The volume per atom and density given here for 10 crystals of three elements are calculated values (r2SCAN, VASP). The mean atomic mass is not a calculated result but follows directly from the chemical formula.

```
crystal,structure,volume per atom (Å³),mean atomic mass (u),density (g/cm³)
Zn3CdTe4,Pm-3m,24.806,102.37,6.9
Na2BrCl,P4/mmm,24.039,40.33,2.8
GaAlAs2,P-3m1,18.681,61.64,5.5
NbZnAu6,P4/mmm,17.370,167.51,16.0
Al2AsN,P3m1,15.925,35.72,3.7
BaSbO3,R-3,15.211,61.42,6.7
Li3ZnAg4,Im-3m,15.180,64.71,7.1
TiTa3Si8,C222,14.369,67.95,7.9
WMoO5,Amm2,13.181,51.40,6.5
Nb3CN2,C2/m,10.937,53.12,8.1
```

- The mean atomic mass tends to increase with the density: crystals whose density is higher mostly have a higher mean atomic mass.
- One deviation concerns Nb3CN2 and Zn3CdTe4: with 8.1 g/cm³ against 6.9 g/cm³, Nb3CN2 has the higher density, yet its mean atomic mass, 53.12 u, is lower than the 102.37 u of Zn3CdTe4.
- Since density is mean atomic mass over volume per atom, Zn3CdTe4 is less dense than Nb3CN2 despite its heavier atoms: they take up more room (24.806 Å³ against 10.937 Å³).
- Among the listed crystals, the density is highest for NbZnAu6 (16.0 g/cm³) and lowest for Na2BrCl (2.8 g/cm³).